Crystals of space group R-3m: mean nearest-neighbour distance and band gap

For 8 crystals of space group R-3m we compute the mean nearest-neighbour distance and band gap with optB88-vdW, using SIESTA 5.4.2, and collect the results in the table below. Unlike the other columns, the mean atomic mass requires no calculation, since the formula determines it.

| crystal | mean nearest-neighbour distance (Å) | band gap (eV) | mean atomic mass (u) |
|---|---|---|---|
| NaNbN2 | 2.2197 | 0.94 | 36.0 |
| ScAgF4 | 2.1656 | 2.52 | 38.1 |
| YAgF4 | 2.2907 | 2.38 | 45.5 |
| BeAg4O6 | 1.9722 | 0.00 | 48.8 |
| AgSbF4 | 2.3367 | 2.54 | 50.9 |
| Zn | 2.6744 | 0.00 | 65.4 |
| Zr2Hf2C3N | 2.3000 | 0.00 | 73.7 |
| Sr2IN | 2.8607 | 1.93 | 79.0 |

For the mean nearest-neighbour distance, Sr2IN marks the upper end of the table at 2.8607 Å, and BeAg4O6 marks the lower end at 1.9722 Å. Crystals with a higher mean atomic mass mostly have a larger mean nearest-neighbour distance as well. One exception concerns BeAg4O6 and NaNbN2: BeAg4O6 has the higher mean atomic mass, 48.8 u compared with 36.0 u, but its mean nearest-neighbour distance, 1.9722 Å, is smaller than the 2.2197 Å of NaNbN2.